Calculated band gaps, crystals that contain silicon

The table covers 8 crystals that contain silicon. Their band gaps were not measured but calculated, using HSE06 as implemented in VASP. Before these calculations, all structures were relaxed with r2SCAN. The column of mean atomic mass was derived from the chemical formula alone and was not calculated.

```
crystal       structure  mean atomic mass (u)  band gap (eV)
Si3Ge3SnC           R3m                  54.1          0.000
SiGe11               Cm                  68.9          0.859
Zn2Si2As3P           C2                  55.3          1.814
Cu2SiS3          Cmc2_1                  41.9          2.408
WSiSn2O8            R3m                  48.1          3.060
Mg2Zn2SiSnO8       Imm2                  32.4          3.799
ScNbSiGeO8        I-4m2                  30.5          4.667
SiO2             P3_221                  20.0          7.810
```

A higher mean atomic mass tended to go with a smaller band gap in this table. Not every pair followed it. SiGe11 had a higher mean atomic mass than Si3Ge3SnC (68.9 u against 54.1 u), but a band gap of 0.859 eV, which was larger than the 0.000 eV of Si3Ge3SnC. The largest band gap in the table belonged to SiO2 (7.810 eV), the smallest to Si3Ge3SnC (0.000 eV). Some of the crystals listed here exist only on paper. The calculations did not establish whether each of them can be made.